### Computed densities of states near the Fermi level for crystals of three elements

We calculated the densities of states near the Fermi level of 14 crystals of three elements with PBEsol, using CP2K 2026.2, and list them in the following table. Lattice parameters and atomic positions were fixed at the values from an LDA relaxation. Mean atomic masses follow directly from the formulas and are not calculation results.

| crystal | mean atomic mass (u) | DOS within 0.2 eV of the Fermi level (states/eV per atom) |
|---|---|---|
| Zr2AlC (P6_3/mmc) | 55.36 | 0.351 |
| Ni4Si3Ge (Pm) | 48.96 | 0.266 |
| ZrHfC (Pmn2_1) | 93.91 | 0.659 |
| Si4Ge3C (Cm) | 42.78 | 0.083 |
| CoNiSi2 (P4mm) | 43.45 | 0.466 |
| Co2IrSi6 (P-3m1) | 53.18 | 0.320 |
| Hf2CN (R-3m) | 95.75 | 0.212 |
| NiAg5Sn2 (Pmm2) | 104.43 | 0.333 |
| TaWMo (Fmm2) | 153.58 | 0.463 |
| Co2RuSi6 (P-3m1) | 43.05 | 0.337 |
| Zr2Ti3N5 (R-3m) | 39.61 | 0.373 |
| Co2PdSi6 (P-3m1) | 43.64 | 0.258 |
| WSiGe (Cm) | 94.85 | 0.148 |
| Ti2TaCu3 (P3m1) | 77.89 | 1.002 |

The highest density of states near the Fermi level in the table belongs to Ti2TaCu3 (1.002 states/eV per atom), the lowest density of states near the Fermi level to Si4Ge3C (0.083 states/eV per atom). The values of mean atomic mass scatter without a clear dependence on density of states near the Fermi level.